Results for crystals of three elements: volume per atom, density and band gap

The volume per atom, density and band gap shown here for 16 crystals of three elements come from PBE+SOC calculations run in VASP. No calculation is involved in the mean atomic mass, which is taken from the formula.

\begin{tabular}{lrrrr}
\hline
crystal & volume per atom (Å³) & density (g/cm³) & band gap (eV) & mean atomic mass (u) \\
\hline
TaReW2 (F-43m) & 16.180 & 18.85 & 0.000 & 183.7 \\
TaW2Mo (F-43m) & 16.379 & 16.34 & 0.000 & 161.1 \\
TaNbW2 (F-43m) & 16.935 & 15.73 & 0.000 & 160.4 \\
TaCuW2 (F-43m) & 15.722 & 16.16 & 0.000 & 153.0 \\
Na2CdPb (F-43m) & 26.632 & 5.70 & 0.000 & 91.4 \\
SiGe4Sn3 (P3m1) & 28.008 & 5.00 & 0.000 & 84.3 \\
BaSnO3 (cubic perovskite) & 14.675 & 6.88 & 0.320 & 60.8 \\
PbTiO3 (cubic perovskite) & 12.425 & 8.10 & 1.594 & 60.6 \\
Na2CdGe (F-43m) & 22.205 & 4.32 & 0.000 & 57.8 \\
B2SbAs (P-4m2) & 16.136 & 5.62 & 0.742 & 54.6 \\
Ga2InN3 (P3m1) & 13.174 & 6.22 & 0.328 & 49.4 \\
BaTiO3 (cubic perovskite) & 13.139 & 5.89 & 1.653 & 46.6 \\
Na2CdSi (F-43m) & 21.147 & 3.66 & 0.000 & 46.6 \\
SrTiO3 (cubic perovskite) & 12.269 & 4.97 & 1.757 & 36.7 \\
AlGa2N3 (P3m1) & 11.389 & 5.07 & 2.144 & 34.7 \\
CaTiO3 (cubic perovskite) & 11.744 & 3.84 & 1.817 & 27.2 \\
\hline
\end{tabular}

In most cases, the crystals whose band gap is larger have a smaller volume per atom. Compared with BaSnO3, B2SbAs has the larger band gap (0.742 eV against 0.320 eV), yet its volume per atom, at 16.136 Å³ against 14.675 Å³, is larger.